**Calculated maximum gap near the Fermi level and distance to the site's neighbours for point defects in crystals that contain oxygen**

For 14 point defects in crystals that contain oxygen we have calculated the maximum gap near the Fermi level and distance to the site's neighbours with PBEsol, and the runs were done in VASP. The results are tabulated below.

| crystal | crystal structure | defect | max. gap near the Fermi level (eV) | mean distance to neighbours (Å) |
|---|---|---|---|---|
| SiGe2SnO8 | C2/m | Al-doped, cell of 48 atoms | 2.153 | 1.914 |
| MgZnSiO4 | Imma | Al-doped, cell of 28 atoms | 2.893 | 1.956 |
| HfSiO4 | I4_1/amd | Br-doped, cell of 36 atoms | 2.541 | 2.438 |
| HfTiO4 | Pmc2_1 | 6.25% N | 1.449 | 1.881 |
| ZnAl2O4 | spinel | Sn-doped, cell of 28 atoms | 2.803 | 2.154 |
| SnSiO4 | Cmmm | 25% F, +1% biaxial strain in the (001) plane | 0.765 | 1.963 |
| Cd2GeSnO6 | R3 | Al-doped, cell of 40 atoms | 1.047 | 1.930 |
| BaTiO3 | Amm2 | 16.7% H | 2.133 | 2.168 |
| SrTiO3 | cubic perovskite | 14.3% La | 2.042 | 2.709 |
| Mg3Zn4O7 | Cm | 14.3% N | 1.133 | 1.995 |
| HfTi3O8 | Cm | 11.1% Sb | 2.653 | 1.982 |
| HfZn2SnO6 | R3 | Ga-doped, cell of 40 atoms | 2.391 | 1.938 |
| Y2Si2O7 | C2/m | Sr-doped, cell of 33 atoms | 4.799 | 2.510 |
| Mg4Zn3O7 | R-3m | 16.7% In | 0.616 | 2.406 |

No obvious pattern links the distance to the site's neighbours of these crystals to their maximum gap near the Fermi level. Of the crystals listed, 4 contain tin. Their mean distance to the site's neighbours is 1.936 Å, whilst the others come to 2.220 Å. The distance to the site's neighbours is largest for SrTiO3 with 14.3% La (2.709 Å) and smallest for HfTiO4 with 6.25% N (1.881 Å). Al-doped MgZnSiO4 and Al-doped Cd2GeSnO6 have almost the same distance to the site's neighbours (1.956 Å and 1.930 Å), yet their values of maximum gap near the Fermi level differ clearly: 2.893 eV against 1.047 eV.